### Computed change in volume per atom and distance to the site's neighbours for a set of point defects in crystals that contain selenium

The change in volume per atom and distance to the site's neighbours given here for 7 point defects in crystals that contain selenium were obtained by calculation, with PBE+D3(BJ) as the method and VASP 6.6.1 as the code.

| crystal | crystal structure | defect | change in volume (%) | mean distance to neighbours (Å) |
|---|---|---|---|---|
| W2Mo2SeS7 | P3m1 | 25% V | -0.549 | 2.3964 |
| Sn2SeS3 | P3m1 | V-doped, cell of 24 atoms | -2.397 | 2.4736 |
| Ti2Pt3Se10 | P-3m1 | 16.7% Al | 0.053 | 2.5518 |
| NbWTeSe3 | Pm | Sb-doped, cell of 24 atoms | -0.980 | 2.7675 |
| Sn3Se4S2 | P3m1 | 25% Cl | 1.424 | 2.8485 |
| Sb2TeSe2 | R3m | Cl-doped, +3% biaxial strain in the (0001) plane, cell of 35 atoms | -0.101 | 2.9451 |
| Sb2Te2Se | Cm | 25% I | 3.227 | 3.2246 |

Among all entries, Sb2Te2Se with 25% I shows the largest distance to the site's neighbours and W2Mo2SeS7 with 25% V the smallest distance to the site's neighbours, with values of 3.2246 Å and 2.3964 Å respectively. As a broad tendency, the crystals with a larger distance to the site's neighbours are also the ones with a larger change in volume per atom, though not in every case. Not every pair fits the tendency. The distance to the site's neighbours of V-doped Sn2SeS3 (2.4736 Å) is larger than that of W2Mo2SeS7 with 25% V (2.3964 Å), but the change in volume per atom of V-doped Sn2SeS3, -2.397 %, is smaller than the -0.549 % found for W2Mo2SeS7 with 25% V. For the 3 entries that contain tellurium, the distance to the site's neighbours averages 2.9791 Å, compared with 2.5676 Å for all other entries.